We calculated minimum direct gaps for 9 crystals of space group I-42m with PBE in Quantum ESPRESSO, and the results are collected in the table below. Before these calculations, the structures were relaxed with a different method, PBEsol. The mean atomic mass column is worked out from the formula and is not an output of the calculations.

```
crystal    mean atomic mass (u)  minimum direct gap (eV)
ZrHf3O8                      63                      4.5
Hf3TiO8                      59                      3.6
LaYSc2O6                     41                      3.3
LuScAl2O6                    37                      3.1
NaLaSn2O6                    50                      2.1
HfSn3O8                      55                      2.0
NaLaGe2O6                    40                      1.5
CaAg2GeO4                    49                      0.5
NaLaPb2O6                    67                      0.2
```

There is no obvious pattern connecting mean atomic mass with minimum direct gap in the table. The series NaLaGe2O6 1.5 eV, NaLaSn2O6 2.1 eV, NaLaPb2O6 0.2 eV swaps one element for the next one down its group, but the minimum direct gap goes up at some steps and down at others. The 3 crystals that contain hafnium have a mean minimum direct gap of 3.4 eV, against 1.8 eV for the rest.